### Work function and density of states near the Fermi level of films with (0001) faces

This table holds work function and density of states near the Fermi level for 12 films with (0001) faces, each obtained from LDA calculations run in VASP. The calculations used structures previously relaxed with r2SCAN.

```
crystal       crystal structure    film  work function (eV)  DOS within 0.2 eV of the Fermi level (states/eV per atom)
WMo2(0001)            CdI2 type   8.2 Å                 4.4                                                       0.84
Ag3Au2(0001)               R-3m  11.8 Å                 5.0                                                       0.29
Cu3Sn(0001)            P6_3/mmc   6.4 Å                 4.9                                                       0.40
Pd2Pt7(0001)              P-31m  13.5 Å                 6.1                                                       2.14
NbSi2(0001)              P6_222   4.4 Å                 4.6                                                       0.56
Nb3S4(0001)              P6_3/m   8.4 Å                 4.6                                                       0.68
BaPb3(0001)                R-3m  14.2 Å                 3.5                                                       0.54
Sc3Al(0001)            P6_3/mmc   5.0 Å                 3.9                                                       1.85
InNi3(0001)            P6_3/mmc  10.4 Å                 5.0                                                       1.38
PaPt3(0001)            P6_3/mmc  10.1 Å                 4.7                                                       0.71
Zr3N2(0001)                R-3c  10.4 Å                 4.7                                                       0.77
Ti4Al3(0001)             P6_3/m  11.2 Å                 4.5                                                       1.06
```

The work function ranges from 3.5 eV for BaPb3(0001) to 6.1 eV for Pd2Pt7(0001). Knowing the density of states near the Fermi level of an entry says little about its work function in this table.